# Work function and density of states near the Fermi level for a set of films that contain carbon

Calculations with PBEsol, performed in CP2K 2026.2, yield the work function and density of states near the Fermi level of the 17 films that contain carbon listed below. The structures used here are those obtained earlier by relaxation with PBE.

```
crystal          crystal structure    film  work function (eV)  DOS within 0.2 eV of the Fermi level (states/eV per atom)
Nb2C(10-10)              CdI2 type   5.4 Å               3.373                                                       1.01
TiWC(11-20)                   P3m1   4.5 Å               3.719                                                       0.77
NbWMoC3(010)                  Amm2   4.4 Å               4.194                                                       0.68
Ta2C(10-10)              CdI2 type  13.5 Å               3.713                                                       0.65
TiNbInC(11-20)               P-6m2   7.9 Å               3.669                                                       0.55
Nb2TeC(100)                   Imm2   9.6 Å               4.271                                                       0.54
Nb2AlC(10-10)             P6_3/mmc  13.5 Å               4.083                                                       0.54
TaNbC2(11-20)                 R-3m   7.9 Å               4.163                                                       0.48
Hf3CN2(10-10)                P-3m1   5.6 Å               4.136                                                       0.46
WSiC2(11-20)                  P3m1   4.7 Å               4.515                                                       0.42
HfNb2VC4(11-20)                R3m   7.9 Å               3.875                                                       0.41
Ti3CN2(10-10)                P-3m1   7.9 Å               3.955                                                       0.41
Zr2NbMoC4(010)                C2/m   8.0 Å               3.626                                                       0.39
WMoC2(10-10)                 P-3m1   7.6 Å               4.875                                                       0.37
Hf2CN(100)                    C2/m   9.7 Å               3.288                                                       0.37
HfTiCN(11-20)                  R3m   7.9 Å               3.393                                                       0.28
Zr2TiC3(001)                  Immm  14.6 Å               3.313                                                       0.28
```

Within this table, the work function and the density of states near the Fermi level show no clear relation. The work function hardly distinguishes Nb2C(10-10) from Zr2TiC3(001) (3.373 eV against 3.313 eV). The density of states near the Fermi level, however, is 1.01 states/eV per atom for Nb2C(10-10) and 0.28 states/eV per atom for Zr2TiC3(001).